Films with (010) faces that contain selenium: surface energy and mean nearest-neighbour distance

The table lists surface energy and mean nearest-neighbour distance for 8 films with (010) faces that contain selenium, calculated with PET-MAD-S 1.6 in UPET 0.3.1.

| crystal | crystal structure | film | surface energy (J/m²) | mean nearest-neighbour distance (Å) |
|---|---|---|---|---|
| Pb3TeSe2(010) | P2_1/m | 8.8 Å | 0.268 | 2.892 |
| SnPb2TeSe2(010) | Imm2 | 6.2 Å | 0.116 | 2.824 |
| Pb5Se2S3(010) | Immm | 6.1 Å | 0.141 | 2.712 |
| Cs2Rb2Se3S3(010) | Cm | 15.9 Å | 0.241 | 2.705 |
| Ag2SnTe2Se(010) | Cmc2_1 | 20.1 Å | 0.150 | 2.678 |
| RuTeSe(010) | Pmn2_1 | 18.5 Å | 0.968 | 2.501 |
| Mg3Zn3Se5S(010) | Cm | 12.3 Å | 0.466 | 2.429 |
| ZnCd2SeS2(010) | Imm2 | 6.1 Å | 0.511 | 2.400 |

In general, where the surface energy is higher, the mean nearest-neighbour distance is smaller. Pb3TeSe2(010) and Pb5Se2S3(010) deviate from this tendency. Pb3TeSe2(010) has the higher surface energy of the two (0.268 J/m² against 0.141 J/m²), yet its mean nearest-neighbour distance is larger than that of Pb5Se2S3(010) (2.892 Å against 2.712 Å).